**Table of density and volume per atom for crystals of space group R-3m that contain copper**

This table holds calculated values, not measured ones: the density and volume per atom of 12 crystals of space group R-3m that contain copper, obtained with PBE in CP2K. The mean atomic mass is not a result of the calculations. It follows from the formula. The volumes here come from PBE, which usually makes them slightly larger than measured and the densities slightly too low.

| crystal | density (g/cm³) | volume per atom (Å³) | mean atomic mass (u) |
|---|---|---|---|
| Cu3AgSe2 | 7.24 | 17.455 | 76.1 |
| Ni4CuAgSn2 | 9.28 | 14.390 | 80.5 |
| Ni3Cu3Sn2 | 8.90 | 14.094 | 75.5 |
| Al2Cu3Pt3 | 12.35 | 13.951 | 103.7 |
| In2Ni3Cu3 | 8.91 | 13.887 | 74.5 |
| Cu3AgRu4 | 10.54 | 13.838 | 87.8 |
| InCuF4 | 5.38 | 13.075 | 42.4 |
| CuScO2 | 4.46 | 13.065 | 35.1 |
| Al2Ni3Cu3 | 7.26 | 12.020 | 52.6 |
| GaCuF4 | 4.99 | 11.595 | 34.9 |
| TiCuO2 | 5.18 | 11.504 | 35.9 |
| AlCuF4 | 4.19 | 11.012 | 27.8 |

On the whole, the mean atomic mass is higher where the volume per atom is larger, though not in every case. Compare Cu3AgSe2 with Al2Cu3Pt3. Although Cu3AgSe2 has the larger volume per atom, 17.455 Å³ against 13.951 Å³, its mean atomic mass of 76.1 u is lower than that of Al2Cu3Pt3, 103.7 u.

A further exception is Ni3Cu3Sn2. Its volume per atom is larger than that of Cu3AgRu4 (14.094 Å³ against 13.838 Å³), yet its mean atomic mass is lower (75.5 u against 87.8 u). For AlCuF4 11.012 Å³, GaCuF4 11.595 Å³, InCuF4 13.075 Å³, where one element is replaced by the next heavier member of its group, the volume per atom goes up every time.